**Crystals with the antifluorite structure, calculated Young's modulus, lattice parameter a, elastic constant C12 and minimum optical phonon frequency**

This table contains 11 crystals with the antifluorite structure and their Young's modulus, lattice parameter a, elastic constant C12 and minimum optical phonon frequency, each calculated with PBE in GPAW.

| crystal | Young's modulus (GPa) | a (Å) | C12 (GPa) | min. optical phonon at Γ (cm⁻¹) |
|---|---|---|---|---|
| Co2P | 288.03 | 5.1701 | 122.5 | 298.0 |
| Mg2Si | 107.52 | 6.3583 | 23.5 | 256.3 |
| Al2Cu | 135.48 | 5.7901 | 65.4 | 255.8 |
| Ti2Co | 41.92 | 5.7981 | 88.9 | 235.2 |
| Al2Pd | 90.47 | 5.9489 | 91.5 | 232.4 |
| Al2Au | 101.99 | 6.0682 | 87.2 | 220.5 |
| Mg2Ge | 97.78 | 6.4212 | 21.7 | 209.0 |
| Mg2Pt | 67.90 | 6.2804 | 49.1 | 192.4 |
| Ga2Pt | 62.18 | 6.0097 | 101.1 | 155.4 |
| Hg2Pt | 34.49 | 6.5192 | 71.8 | 80.3 |
| Hg2Sn | 4.66 | 7.0839 | 31.4 | 54.9 |

Crystals with a higher minimum optical phonon frequency tend to have a higher Young's modulus. The tendency does not hold for Ti2Co and Mg2Ge. Although Ti2Co has the higher minimum optical phonon frequency, 235.2 cm⁻¹ compared with 209.0 cm⁻¹, its Young's modulus of 41.92 GPa is lower than the 97.78 GPa of Mg2Ge.